## Crystals of space group P-3m1: lattice parameter a and basal-plane lattice thermal conductivity at 300 K

The table lists the lattice parameter a and basal-plane lattice thermal conductivity at 300 K of 8 crystals of space group P-3m1, calculated with PET-OMAD-S+D3(BJ) in UPET 0.3.1. We take the mean atomic mass from the chemical formula. No calculation is needed for it.

| crystal | a (Å) | mean atomic mass (u) | basal-plane lattice thermal conductivity at 300 K (W/(m K)) |
|---|---|---|---|
| BaMg2Sb2 | 4.681 | 85.9 | 6 |
| La2SO2 | 3.927 | 68.4 | 10 |
| CaMg2Sb2 | 4.562 | 66.4 | 6 |
| CaZn2As2 | 4.068 | 64.1 | 6 |
| AlIn2N3 | 3.119 | 49.8 | 10 |
| Y3Sc2InN6 | 3.307 | 46.3 | 12 |
| Sc2Ga3InN6 | 3.092 | 41.5 | 8 |
| Sc2Al3InN6 | 3.021 | 30.8 | 17 |

When we move to crystals whose basal-plane lattice thermal conductivity at 300 K is higher, the lattice parameter a mostly becomes smaller. The tendency does not hold for Y3Sc2InN6 and Sc2Ga3InN6. Although Y3Sc2InN6 has a higher basal-plane lattice thermal conductivity at 300 K (12 W/(m K) against 8 W/(m K)), its lattice parameter a is larger than that of Sc2Ga3InN6 (3.307 Å against 3.092 Å). On average, the basal-plane lattice thermal conductivity at 300 K is 12 W/(m K) for the 4 crystals that contain indium and 7 W/(m K) for the rest.